The following table gives calculated Debye temperature and shear modulus for 10 crystals that contain antimony. The calculations used LDA and were carried out with VASP.

```
crystal         structure  elastic Debye temperature (K)  shear modulus (GPa)
CuSbCl4              P2/m                          195.4                   11
In2SbP              P-4m2                          232.4                   25
Al2In2SbAs3          Amm2                          275.4                   30
Ga2In2SbAs3          Amm2                          262.3                   31
AlGaSbAs             P3m1                          306.3                   36
Al3SbAsP             P3m1                          372.1                   38
Al2GaSbP2            P3m1                          372.5                   38
GaBSbP               P3m1                          450.5                   68
ScNiSb       half-Heusler                          418.4                   77
B6Sb5P               P3m1                          512.5                   93
```

Values of the Debye temperature lie between 195.4 K, for CuSbCl4, and 512.5 K, for B6Sb5P. As a tendency, the Debye temperature is higher for crystals whose shear modulus is higher. One case that departs from this is Ga2In2SbAs3, whose shear modulus of 31 GPa exceeds the 30 GPa of Al2In2SbAs3, while its Debye temperature of 262.3 K is lower than the 275.4 K of Al2In2SbAs3. Of the crystals listed, 3 contain indium. Their mean Debye temperature is 256.7 K, against 375.4 K for the remainder.